In this example, FLEUR and PW91 were used to calculate the net spin moments per atom for 12 crystals that contain carbon, and the results are collected in the table below. Before these calculations, the crystal structures had been relaxed with PBE. The column with the mean atomic mass is worked out from the formula and is not an output of the calculations.

| crystal | mean atomic mass (u) | net moment per atom (μB) |
|---|---|---|
| Co2Ir2C (P4/mmm) | 103 | 0.814 |
| Mn6GePbC2 (P4/mmm) | 63 | 0.780 |
| Cd2Co6CN (P4/mmm) | 60 | 0.576 |
| Mn3SnC (Pm-3m) | 59 | 0.636 |
| Mn3InC (Pm-3m) | 58 | 1.147 |
| Mn6Cd2CN (P4/mmm) | 58 | 1.800 |
| Mn6GeSnC2 (P4/mmm) | 54 | 0.626 |
| Co4C (Pm-3m) | 50 | 1.151 |
| Mn3ZnC (Pm-3m) | 48 | 1.364 |
| CrInCN (P4/mmm) | 48 | 0.615 |
| Mn3AlC (Pm-3m) | 41 | 0.773 |
| Ti2CrCN2 (P-3m1) | 31 | 0.397 |

A quick scan shows that the net spin moment per atom ranges from 0.397 μB for Ti2CrCN2 up to 1.800 μB for Mn6Cd2CN. Comparing mean atomic mass and net spin moment per atom in this table, no clear relation between the two appears. Even with almost the same mean atomic mass, 59 u for Mn3SnC and 58 u for Mn6Cd2CN, these two crystals differ clearly in net spin moment per atom, at 0.636 μB and 1.800 μB.